The volume per atom and density of crystals of two elements, calculated

This table holds volume per atom and density of 15 crystals of two elements, all worked out by calculation in SevenNet 0.13.0 with SevenNet-l3i5.

```
crystal,structure,volume per atom (Å³),density (g/cm³)
Au4Pt,Immm,17.471,18.7
ThAu,Cmcm,26.381,13.5
NbW,CsCl type,17.074,13.5
Mn3Pt,Cu3Au type,12.377,12.1
TaNi3,I4/mmm,12.351,12.0
Co2Rh,P-3m1,12.043,10.1
MoN,P6_3/mmc,10.216,8.9
TbTe,rock salt,29.504,8.1
In4Cu,I4/mmm,23.831,7.3
Cr2C,I4/mcm,9.007,7.1
Pr2O3,P-3m1,16.162,6.8
SiGe5,P3m1,23.089,4.7
VO2,P4_2/mnm,10.309,4.5
CaS,rock salt,23.357,2.6
Si7C,Cm,17.668,2.5
```

Of the crystals listed, TbTe has the largest volume per atom (29.504 Å³). The smallest belongs to Cr2C (9.007 Å³). There is no clear relation between the density and the volume per atom in this table. In g/cm³, the density is 1.6605 times the mean atomic mass in u divided by the volume per atom in Å³.